This table gives the band gaps of 6 crystals of space group R3m, as obtained from evGW0@PBEsol calculations carried out in VASP 6.6.1. The geometries entering these calculations come from a prior relaxation with r2SCAN. No calculation is needed for the mean atomic mass, which follows from the formula.

```
crystal	mean atomic mass (u)	band gap (eV)
Al7As3P4	38.40	1.9
B5As4P	38.47	1.7
Ga7As3P4	59.77	1.8
B5SbAs4	47.55	1.2
AlGaIn2P4	56.28	1.8
AlGaIn2N4	47.80	1.3
```

No clear trend links the mean atomic mass to the band gap in this table. The largest band gap in the table belongs to Al7As3P4, with 1.9 eV, and the smallest band gap to B5SbAs4, with 1.2 eV.